# How crystals that contain iron compare in maximum atomic spin moment and formation energy

Here we compare 11 crystals that contain iron by their maximum atomic spin moment and formation energy. Every value comes from a PBEsol calculation in VASP 6.6.1.

| crystal | structure | max. spin moment of an atom (μB) | formation energy (eV/atom) |
|---|---|---|---|
| MnFeNi3Pd3 | P2/m | 3.56 | -0.077 |
| MnFeNi3Pt3 | P-4m2 | 3.41 | -0.187 |
| Al4FeHgS8 | F-43m | 3.24 | -0.861 |
| FePd2Pt | F-43m | 3.21 | -0.005 |
| MnFe2Pt | P-6m2 | 2.87 | 0.171 |
| MgFePb2O4 | Pmmm | 2.67 | -1.289 |
| Zn2FeW | P4/mmm | 2.50 | 0.176 |
| MnFe2Si | Heusler | 2.43 | -0.419 |
| MnFeB | P4/nbm | 1.45 | -0.423 |
| Ba3FeN3 | P6_3/m | 1.45 | -0.659 |
| FeNiB2 | P2/c | 0.32 | -0.392 |

The formation energies scatter without a clear trend when we order the crystals by maximum atomic spin moment. Similar maximum atomic spin moments do not guarantee similar formation energies. Al4FeHgS8 has 3.24 μB and -0.861 eV/atom, while FePd2Pt has 3.21 μB and -0.005 eV/atom. Between FeNiB2, at 0.32 μB, and MnFeNi3Pd3, at 3.56 μB, lie the maximum atomic spin moments of all the other crystals.

Such calculations cannot tell whether all of these crystals can be made. A few of them exist only on paper.